### Calculated values of gap between filled and empty levels, change in volume per atom and distance to the site's neighbours for selenium-doped crystals

We calculated the gap between filled and empty levels, change in volume per atom and distance to the site's neighbours of 15 selenium-doped crystals with PBEsol, using the unnamed code, and collect the results in the table below.

| crystal | crystal structure | defect | gap between filled and empty levels (eV) | change in volume (%) | mean distance to neighbours (Å) |
|---|---|---|---|---|---|
| Cs3RbI2Br2 | R-3m | Se-doped, cell of 32 atoms | 0.0 | -0.929 | 3.69 |
| In4SbAs2P | P3m1 | Se-doped, cell of 32 atoms | 0.0 | 1.715 | 2.78 |
| In3As2P | Pmm2 | Se-doped, cell of 24 atoms | 0.0 | 2.220 | 2.74 |
| In2AsP | Pmn2_1 | Se-doped, cell of 32 atoms | 0.0 | 1.143 | 2.73 |
| GaIn4SbP4 | R3m | Se-doped, cell of 30 atoms | 0.0 | 1.709 | 2.68 |
| Sr3MoO6 | P2_1/c | Se-doped, cell of 40 atoms | 1.8 | 3.399 | 2.63 |
| CaTa4O11 | P6_322 | Se-doped, cell of 32 atoms | 2.0 | 2.206 | 2.58 |
| ZnAg2SnS4 | I-42m | Se-doped, cell of 32 atoms | 0.1 | 0.877 | 2.56 |
| ZnCd5S6 | P3m1 | Se-doped, cell of 36 atoms | 1.1 | 0.750 | 2.55 |
| Ga6PN5 | Cm | Se-doped, cell of 24 atoms | 0.0 | 6.729 | 2.40 |
| RuS2 | Pa-3 | Se-doped, cell of 48 atoms | 0.4 | 0.615 | 2.37 |
| NbAlO4 | C2/m | Se-doped, cell of 48 atoms | 2.4 | 2.945 | 2.28 |
| Mg2GeO4 | spinel | Se-doped, cell of 56 atoms | 1.6 | 3.473 | 2.19 |
| BeO | P4_2/mnm | Se-doped, cell of 32 atoms | 5.0 | 7.399 | 2.03 |
| WO3 | P4/nmm | Se-doped, cell of 32 atoms | 1.2 | -4.924 | 1.76 |

The 6 crystals that contain oxygen have a mean gap between filled and empty levels of 2.3 eV, compared with 0.2 eV for the remaining crystals. A larger distance to the site's neighbours is, for most of the crystals, accompanied by a smaller gap between filled and empty levels. This trend is not without exceptions. Se-doped Sr3MoO6 has a larger distance to the site's neighbours than Se-doped Ga6PN5 (2.63 Å against 2.40 Å), yet its gap between filled and empty levels is larger (1.8 eV against 0.0 eV).